## Results for crystals of space group P3m1: elastic constant C44 and lattice parameter a

This table contains 16 crystals of space group P3m1. Their elastic constant C44 and lattice parameter a were not taken from experiment but calculated with r2SCAN+D3(BJ) in VASP.

| crystal | C44 (GPa) | a (Å) |
|---|---|---|
| HfTiS4 | 7.8 | 3.53 |
| HfPtS4 | 9.5 | 3.57 |
| AlGePS | 9.4 | 3.60 |
| ZrHfS4 | 7.0 | 3.65 |
| ZrSeS | 10.5 | 3.73 |
| Al4TeSeS2 | 8.4 | 3.74 |
| SnSeS | 9.3 | 3.74 |
| Ga4TeSeS2 | 9.2 | 3.75 |
| AlSnPS | 10.9 | 3.77 |
| Al4TeSe2S | 8.5 | 3.78 |
| AlGaIn2P4 | 34.0 | 3.99 |
| In4TeSeS2 | 10.0 | 4.02 |
| AlGaInAs3 | 34.8 | 4.09 |
| GaInAs2 | 29.2 | 4.13 |
| AlGaInSb3 | 25.4 | 4.43 |
| InAlSb2 | 21.5 | 4.46 |

For most crystals in the table, a larger lattice parameter a is accompanied by a higher elastic constant C44. One deviation is found for Al4TeSe2S and ZrSeS. The lattice parameter a is 3.78 Å for Al4TeSe2S and 3.73 Å for ZrSeS, while the elastic constant C44 is 8.5 GPa and 10.5 GPa, so the elastic constant C44 of Al4TeSe2S is lower despite its larger lattice parameter a. Another exception is given by Al4TeSeS2 and HfPtS4. Although the lattice parameter a of Al4TeSeS2 is larger than that of HfPtS4 (3.74 Å against 3.57 Å), the elastic constant C44 of Al4TeSeS2 is lower (8.4 GPa against 9.5 GPa). A similar lattice parameter a does not imply a similar elastic constant C44, as seen for AlGaIn2P4 (3.99 Å, 34.0 GPa) and In4TeSeS2 (4.02 Å, 10.0 GPa). The series Al4TeSeS2 8.4 GPa, Ga4TeSeS2 9.2 GPa, In4TeSeS2 10.0 GPa differs only in one element, taken from successive periods of the same group. The elastic constant C44 becomes larger at every step.